### Computed density of states near the Fermi level, volume per atom and formation energy for crystals that contain aluminium

The following table contains the density of states near the Fermi level, volume per atom and formation energy of 7 crystals that contain aluminium. These values were obtained by calculation with PBEsol, run in VASP.

\begin{tabular}{lrrrr}
\hline
crystal & structure & DOS within 0.2 eV of the Fermi level (states/eV per atom) & volume per atom (Å³) & formation energy (eV/atom) \\
\hline
AlIn5Cu3 & P3m1 & 0.333 & 19.6 & -0.0269 \\
Al2In & I4/mmm & 0.448 & 19.4 & 0.1120 \\
Li4AlAgSn2 & C2/m & 0.251 & 19.0 & -0.2713 \\
AlMo & R-3m & 0.645 & 15.3 & 0.0002 \\
Al4Rh & I4/m & 0.358 & 14.6 & -0.4069 \\
Al2GaCo2 & P3m1 & 0.796 & 13.2 & -0.4177 \\
AlNi2W & Heusler & 0.649 & 12.5 & -0.1670 \\
\hline
\end{tabular}

Crystals with a higher density of states near the Fermi level tended to have a smaller volume per atom. Compared with Li4AlAgSn2, AlIn5Cu3 had a higher density of states near the Fermi level, 0.333 states/eV per atom against 0.251 states/eV per atom, and yet a larger volume per atom, 19.6 Å³ against 19.0 Å³, contrary to the tendency. No crystal in the table exceeded AlIn5Cu3 in volume per atom (19.6 Å³), and none fell below AlNi2W (12.5 Å³).